Computed values for crystals that contain iridium: volume per atom and formation energy

The table summarizes PBEsol results from the unnamed code for the volume per atom and formation energy of 12 crystals that contain iridium.

```
crystal         structure  volume per atom (Å³)  formation energy (eV/atom)
ThLa2Cd3Ir3          Amm2                  22.1                      -0.520
Sr3Ir2S7             C2/m                  20.8                      -1.053
In2Ir              P4/mmm                  20.0                      -0.105
Ga3Ir            P4_2/mnm                  17.4                      -0.348
TiAgIrRu             P3m1                  14.9                       0.079
FeIrTeC            Pmn2_1                  14.7                       0.401
Ni3PdIr4Si5Ge3         Pm                  13.9                      -0.559
Co2IrSi6            P-3m1                  13.4                      -0.559
Mn2CoIrGe2          P-6m2                  12.8                      -0.166
Ir2CS            P6_3/mmc                  12.6                       0.695
Cu2Ir           CdI2 type                  12.5                       0.076
IrO2             I4_1/amd                  12.0                      -0.581
```

At one end of the range sits Ir2CS, with a formation energy of 0.695 eV/atom. At the other end is Sr3Ir2S7, with -1.053 eV/atom. Knowing the formation energy of a crystal here tells us little about its volume per atom.